For 11 crystals of two elements, I calculated the formation energy and density of states near the Fermi level with PBE as implemented in CP2K. The results are collected in the following table.

| crystal | structure | formation energy (eV/atom) | DOS within 0.2 eV of the Fermi level (states/eV per atom) |
|---|---|---|---|
| NiW2 | fluorite | 0.80 | 1.260 |
| SiPb | I-4m2 | 0.58 | 0.486 |
| ReGe2 | I4/mmm | 0.26 | 0.543 |
| NiSb | rock salt | 0.10 | 0.662 |
| AgSe | zinc blende | 0.09 | 0.939 |
| Ag2Hg | P6_3/mmc | 0.07 | 0.308 |
| Ta2Mo3 | Fmmm | -0.07 | 0.568 |
| NbMo2 | P-3m1 | -0.08 | 0.556 |
| Cu5Pt3 | P2/m | -0.12 | 0.550 |
| MgAg3 | Cmmm | -0.13 | 0.278 |
| La3Al | P6_3/mmc | -0.17 | 1.115 |

In this table I see no clear relation between the density of states near the Fermi level and the formation energy. I obtain the highest density of states near the Fermi level for NiW2, with 1.260 states/eV per atom, and the lowest for MgAg3, with 0.278 states/eV per atom.